The following table gives the gap between filled and empty levels and maximum shift of a host atom for 8 point defects in crystals that contain selenium. Every entry is the result of a PBE calculation performed with GPAW.

| crystal | crystal structure | defect | gap between filled and empty levels (eV) | max. shift of a host atom (Å) |
|---|---|---|---|---|
| LiGaSeS | P3m1 | Ga interstitial, cell of 37 atoms | 0.00 | 2.2 |
| GaInSe2 | – | Ga vacancy, sheet, cell of 31 atoms | 0.00 | 1.2 |
| Sn4SeS7 | R3m | S vacancy (site 3 of 3), cell of 23 atoms | 0.14 | 0.6 |
| GeSe2 | – | Se vacancy, sheet, cell of 35 atoms | 0.00 | 0.3 |
| SnPbTeSe | R3m | Sn vacancy, cell of 27 atoms | 0.00 | 0.2 |
| Ga2TeSe | – | Se-on-Te antisite, sheet, cell of 36 atoms | 1.34 | 0.1 |
| Ga2SeS | – | Se-on-S antisite, sheet, cell of 48 atoms | 1.78 | 0.1 |
| Cd2HgSeS2 | P3m1 | Cd-on-Hg antisite, cell of 24 atoms | 0.31 | 0.0 |

A larger gap between filled and empty levels goes, in most cases, with a smaller maximum shift of a host atom. A counterexample: the S vacancy in Sn4SeS7 (gap between filled and empty levels 0.14 eV, maximum shift of a host atom 0.6 Å) and the Sn vacancy in SnPbTeSe (gap between filled and empty levels 0.00 eV, maximum shift of a host atom 0.2 Å). The gap between filled and empty levels of the S vacancy in Sn4SeS7 is larger, yet its maximum shift of a host atom is larger. Averaged over the 4 crystals that contain gallium, the gap between filled and empty levels is 0.78 eV. For the remaining crystals the mean is 0.11 eV.